### Overview of the calculated volume per atom and formation energy of crystals that contain zirconium

The table reports volume per atom and formation energy for 16 crystals that contain zirconium. These values were not measured but calculated, with PET-MAD-S 1.6+D3(BJ) in UPET. Unlike the other quantities, the mean atomic mass was not calculated but derived from the formula.

```
crystal           structure  mean atomic mass (u)  volume per atom (Å³)  formation energy (eV/atom)
ZrI4                   P2/c                   120                 40.16                       -1.37
Zr2Br7Cl                 P1                    78                 31.61                       -1.86
ZrHf3Se8                P-1                   105                 25.17                       -1.56
ZrSnSe3S               P3m1                    80                 25.17                       -1.08
ZrHf3Se7S                Cm                   101                 24.92                       -1.60
ZrHf2Se4S2               Cm                    92                 24.35                       -1.67
ZrSn3Se3S5               P1                    70                 24.18                       -0.81
ZrSeS                  P3m1                    67                 24.01                       -1.73
CaZrS3                  R32                    45                 23.51                       -2.09
ZrHfPt2Se8             C2/m                   108                 23.20                       -0.91
Zr2AuIrSn2              R3m                   135                 21.69                       -0.82
ZrS2               P4_2/nmc                    52                 20.79                       -1.67
Zr2TiSnN4Cl4           Fmm2                    46                 19.24                       -1.60
ZrZn4SiGeSnN8            P1                    43                 11.98                       -0.67
ZrSi4GeN8                Pm                    28                 11.69                       -1.12
ZrNF           half-Heusler                    41                 11.44                       -2.66
```

The largest volume per atom in the table is found for ZrI4 (40.16 Å³), and the smallest volume per atom for ZrNF (11.44 Å³). Crystals with a higher mean atomic mass tend to have a larger volume per atom as well. Counter to the trend, Zr2AuIrSn2 shows a volume per atom of 21.69 Å³, which is smaller than the 31.61 Å³ found for Zr2Br7Cl, even though Zr2AuIrSn2 has the higher mean atomic mass (135 u against 78 u). Averaged over the 4 crystals that contain nitrogen, the volume per atom is 13.59 Å³. For the other crystals, the average is 25.73 Å³.